Density, volume per atom and lattice parameter c across crystals of space group I-42d that contain tellurium

Below you'll find density, volume per atom and lattice parameter c for 9 crystals of space group I-42d that contain tellurium. These are calculated values. I used Quantum ESPRESSO with PBE.

| crystal | density (g/cm³) | volume per atom (Å³) | c (Å) |
|---|---|---|---|
| InCuTe2 | 5.748 | 31.311 | 12.636 |
| AlAgTe2 | 5.134 | 31.542 | 12.234 |
| AgInTe2 | 5.688 | 34.879 | 12.964 |
| AlCuTe2 | 5.100 | 28.140 | 12.107 |
| GaCuTe2 | 5.698 | 28.301 | 12.170 |
| MnCdTe2 | 5.228 | 33.551 | 12.845 |
| GaAgTe2 | 5.669 | 31.695 | 12.341 |
| MgCdTe2 | 4.599 | 35.377 | 13.153 |
| ZnCdTe2 | 5.491 | 32.736 | 12.720 |

The lattice parameter c ranges from 12.107 Å for AlCuTe2 to 13.153 Å for MgCdTe2. Crystals with a larger lattice parameter c mostly have a larger volume per atom as well. It's a tendency, not a rule.

Compare InCuTe2 with AlAgTe2. InCuTe2 has a larger lattice parameter c (12.636 Å against 12.234 Å). Its volume per atom, though, is smaller: 31.311 Å³ against 31.542 Å³. The series AlCuTe2 12.107 Å, GaCuTe2 12.170 Å, InCuTe2 12.636 Å changes just one element, down a group. The lattice parameter c goes up each time. Group the crystals by whether they contain cadmium. The 3 that do have a mean lattice parameter c of 12.906 Å. The others come to 12.409 Å.